# Crystals of space group F-43m that contain sulfur, calculated minimum optical phonon frequency and volume per atom

The table lists minimum optical phonon frequency and volume per atom for 10 crystals of space group F-43m that contain sulfur, calculated with MACE-MPA-0 in MACE 0.3.16.

| crystal | min. optical phonon at Γ (cm⁻¹) | volume per atom (Å³) |
|---|---|---|
| CoNiRh4S8 | 84 | 16.26 |
| SrTiSnPbS6 | -148 | 23.27 |
| Al4FeHgS8 | 68 | 19.04 |
| BaSnSO6 | 114 | 12.89 |
| SiSnS4 | -135 | 51.29 |
| FeNi4CuS8 | 114 | 15.17 |
| Cr4InCuS8 | 96 | 18.61 |
| FeCo4CuS8 | 119 | 14.64 |
| HgSO4 | -119 | 26.34 |
| Cr4AlAuS8 | 60 | 18.47 |

Volume per atom ranges from 12.89 Å³ for BaSnSO6 to 51.29 Å³ for SiSnS4. A higher minimum optical phonon frequency tends to go with a smaller volume per atom. Al4FeHgS8 and Cr4AlAuS8 break the pattern. The minimum optical phonon frequency of Al4FeHgS8 is higher (68 cm⁻¹ against 60 cm⁻¹), but its volume per atom is larger (19.04 Å³ against 18.47 Å³). Mean volume per atom: 29.15 Å³ for the 3 crystals that contain tin, 18.36 Å³ for the rest.

Any negative value in the table is an imaginary frequency, which shows that the structure is not stable in this form.